Each row of the table belongs to one of 16 crystals of two elements and shows its elastic constant C33, bulk modulus and elastic constant C44, as the unnamed code calculates them with PBEsol.

| crystal | structure | C33 (GPa) | bulk modulus (GPa) | C44 (GPa) |
|---|---|---|---|---|
| ZrO2 | P4_2/nmc | 307.01 | 189 | 31.7 |
| TaSi2 | P6_422 | 488.43 | 197 | 141.7 |
| V7Ni | I4/mmm | 312.00 | 205 | 56.4 |
| Nb3Al5 | P4/mmm | 198.63 | 141 | 100.6 |
| WN | P6_3/mmc | 823.13 | 409 | 241.8 |
| Fe3Ge2 | P-6m2 | 348.36 | 166 | 66.6 |
| SnPb7 | P3m1 | 49.04 | 31 | 7.1 |
| MoSi2 | P6_222 | 442.55 | 222 | 149.4 |
| Ti2Zn | P6_3/mmc | 220.62 | 122 | 56.5 |
| ZnSe | R3m | 122.02 | 65 | 24.0 |
| Sc6O | P-31m | 133.96 | 72 | 39.8 |
| AlCu | R-3m | 276.72 | 121 | 53.0 |
| Nb5Se4 | I4/m | 224.48 | 128 | 77.6 |
| WN2 | P-6m2 | 1019.34 | 378 | 234.4 |
| Al3Rh | P6_3/mmc | 313.15 | 144 | 53.0 |
| TiCu | P4/mmm | 209.50 | 140 | 90.5 |

- In most cases, a crystal with a higher elastic constant C44 also shows a higher bulk modulus.
- The tendency does not hold for Nb3Al5 and V7Ni. Although Nb3Al5 has a higher elastic constant C44 (100.6 GPa against 56.4 GPa), its bulk modulus is lower than that of V7Ni (141 GPa against 205 GPa).
- The elastic constant C44 ranges from 7.1 GPa for SnPb7 to 241.8 GPa for WN.